### Band gap, density and mean nearest-neighbour distance of crystals that contain potassium, calculated values

Using VASP 6.6.1 at the r2SCAN+rVV10 level, I obtained the band gap, density and mean nearest-neighbour distance of 9 crystals that contain potassium, as listed below.

```
crystal   structure  band gap (eV)  density (g/cm³)  mean nearest-neighbour distance (Å)
KTiO3          P4mm           0.00             3.07                                2.014
KScRu2O6     P4/mmm           0.00             5.56                                2.063
KRh2P2       I4/mmm           0.00             5.19                                2.538
KF        rock salt           6.92             2.62                                2.640
KIn9Co2      P6/mmm           0.00             7.13                                2.774
KMnSb        P4/nmm           1.24             4.11                                3.036
KCl       rock salt           5.82             2.04                                3.117
KBr       rock salt           5.05             2.82                                3.272
KI        rock salt           4.57             3.20                                3.507
```

The density and the band gap tend to move in opposite directions: where the density is higher, the band gap is mostly smaller. I note an exception in KMnSb and KTiO3: KMnSb has the higher density (4.11 g/cm³, against 3.07 g/cm³ for KTiO3), while its band gap of 1.24 eV is larger than the 0.00 eV of KTiO3. In the series KF 6.92 eV, KCl 5.82 eV, KBr 5.05 eV, KI 4.57 eV, one element moves down its group and the band gap decreases every time.